### Overview of the calculated ionisation energy, electron affinity and minimum direct gap of single layers that contain sulfur

The table lists the calculated ionisation energy, electron affinity and minimum direct gap of 13 single layers that contain sulfur. All values were obtained with HSE06@PBE in GPAW. The geometries were not relaxed in these calculations but had been optimized earlier with r2SCAN.

```
crystal    ionisation energy (eV)  electron affinity (eV)  minimum direct gap (eV)
NbS2I2                      5.834                   3.462                    2.433
Al3TeSeS                    6.105                   3.566                    2.552
Ga3TeSeS                    6.059                   3.549                    2.510
Hf2SeS3                     6.557                   4.702                    1.937
SnS                         5.223                   2.987                    2.451
In3TeSeS                    6.226                   4.075                    2.229
Zr2SeS3                     6.624                   4.777                    1.912
ZrSn3S8                     7.242                   5.543                    2.156
Zr2Se3S                     6.224                   4.715                    1.583
Al6Se5S                     6.308                   3.609                    2.721
HfSn3S8                     7.234                   5.527                    2.164
Hf3TeSeS4                   6.224                   4.574                    2.286
ZrHfS4                      6.995                   4.796                    2.247
```

- With 2.721 eV, Al6Se5S has the largest minimum direct gap of all crystals in the table, whereas the minimum direct gap of Zr2Se3S is smallest, at 1.583 eV.
- In general, a larger minimum direct gap is accompanied by a smaller electron affinity.
- This trend is not followed by ZrSn3S8 and Zr2Se3S. For ZrSn3S8, the minimum direct gap is 2.156 eV and the electron affinity is 5.543 eV, while for Zr2Se3S they are 1.583 eV and 4.715 eV. Thus the minimum direct gap of ZrSn3S8 is larger, but its electron affinity is larger.